Computed density, lattice parameter a and formation energy for a set of crystals of space group Cm

Calculated values of the density, lattice parameter a and formation energy are presented for 11 crystals of space group Cm. The calculations were carried out with SIESTA 5.4.2 at the revPBE+D3 level.

| crystal | density (g/cm³) | a (Å) | formation energy (eV/atom) |
|---|---|---|---|
| ZnBe2CdTe4 | 5.56 | 13.9115 | -0.213 |
| Al2SbAs | 3.96 | 13.9325 | -0.321 |
| ZnBe2CdTe3Se | 5.51 | 13.4695 | -0.322 |
| Al4Sb2AsP | 3.73 | 13.7794 | -0.346 |
| Al2SbP | 3.48 | 13.6224 | -0.374 |
| ZnBe2CdTe2Se2 | 5.39 | 13.6028 | -0.393 |
| ZnBe2CdTeSe3 | 5.25 | 13.1738 | -0.519 |
| ZnBe2CdSe4 | 5.16 | 12.7545 | -0.619 |
| AlInO3 | 5.56 | 12.1350 | -2.103 |
| AlGa3O6 | 5.26 | 12.2599 | -2.109 |
| Al3GaO6 | 4.20 | 11.9871 | -2.682 |

A higher formation energy is, for the most part, accompanied by a larger lattice parameter a. ZnBe2CdTe3Se and Al2SbP run counter to this tendency. The formation energy of ZnBe2CdTe3Se (-0.322 eV/atom) exceeds that of Al2SbP (-0.374 eV/atom), whereas the lattice parameter a of ZnBe2CdTe3Se (13.4695 Å) is smaller than that of Al2SbP (13.6224 Å). The 3 crystals that contain oxygen have a mean formation energy of -2.298 eV/atom, compared with -0.388 eV/atom for the remainder.